# Point defects in crystals that contain calcium: gap between filled and empty levels, maximum atomic spin moment, substitution energy and distance to the site's neighbours

Listed below are 7 point defects in crystals that contain calcium together with their gap between filled and empty levels, maximum atomic spin moment, substitution energy and distance to the site's neighbours. The values come from r2SCAN+rVV10 calculations performed in the unnamed plane-wave code.

| crystal | crystal structure | defect | gap between filled and empty levels (eV) | max. spin moment of an atom (μB) | substitution energy (eV) | mean distance to neighbours (Å) |
|---|---|---|---|---|---|---|
| Ba2CaWO6 | I4/m | K-doped, cell of 30 atoms | 0.00 | 0.1 | 4.822 | 3.005 |
| CaF2 | fluorite | Bi-doped, cell of 24 atoms | 0.00 | 0.3 | 8.667 | 2.494 |
| CaWO4 | I4_1/a | Bi-doped, cell of 48 atoms | 0.00 | 0.2 | 7.004 | 2.437 |
| CaAl2O4 | P2_1/m | Hg-doped, cell of 56 atoms | 0.82 | 0.3 | 11.174 | 2.145 |
| Ca2SnO4 | Pbam | V-doped, cell of 28 atoms | 1.51 | 0.8 | -2.000 | 1.996 |
| Ca2SiO4 | I4/mmm | H-doped, cell of 35 atoms | 0.32 | 0.1 | 7.109 | 1.835 |
| CaV2O5 | Pmmn | N-doped, cell of 32 atoms | 0.72 | 0.8 | 3.248 | 1.595 |

The distances to the site's neighbours and gaps between filled and empty levels broadly run against each other: where the distance to the site's neighbours is larger, the gap between filled and empty levels is mostly smaller. One departure concerns Hg-doped CaAl2O4 and H-doped Ca2SiO4. The distance to the site's neighbours is 2.145 Å for Hg-doped CaAl2O4 and 1.835 Å for H-doped Ca2SiO4, while the gap between filled and empty levels is 0.82 eV and 0.32 eV respectively, so the gap between filled and empty levels of Hg-doped CaAl2O4 is larger despite the larger distance to the site's neighbours.

The defects are neutral, and their energies refer to atoms exchanged with the pure elements.